Crystals of three elements compared by densities of states near the Fermi level

For 12 crystals of three elements, the densities of states near the Fermi level listed here come from calculations with PBE, carried out in Quantum ESPRESSO. The mean atomic mass shown alongside follows from the formula alone and is not a calculated result.

\begin{tabular}{lrrr}
\hline
crystal & structure & DOS within 0.2 eV of the Fermi level (states/eV per atom) & mean atomic mass (u) \\
\hline
TiAlN2 & R3m & 0.48 & 26 \\
CoPO3 & P4mm & 0.54 & 28 \\
CoAsO3 & P4mm & 0.42 & 36 \\
Zr2MoN3 & P-3m1 & 0.52 & 53 \\
Fe2CoNi & Pmm2 & 1.02 & 57 \\
KBiO3 & cubic perovskite & 0.43 & 59 \\
Zn2NiPd & P4/mmm & 0.42 & 74 \\
Mn3Ru3Ge2 & Amm2 & 0.93 & 77 \\
YScSb4 & Amm2 & 0.54 & 103 \\
CoNiTe4 & P-3m1 & 0.45 & 105 \\
HfSiTe & P4/nmm & 0.24 & 111 \\
LaPt2Si2 & I4/mmm & 0.60 & 117 \\
\hline
\end{tabular}

HfSiTe has the lowest density of states near the Fermi level in the table (0.24 states/eV per atom), and Fe2CoNi the highest (1.02 states/eV per atom). The density of states near the Fermi level and the mean atomic mass show no clear connection in this table.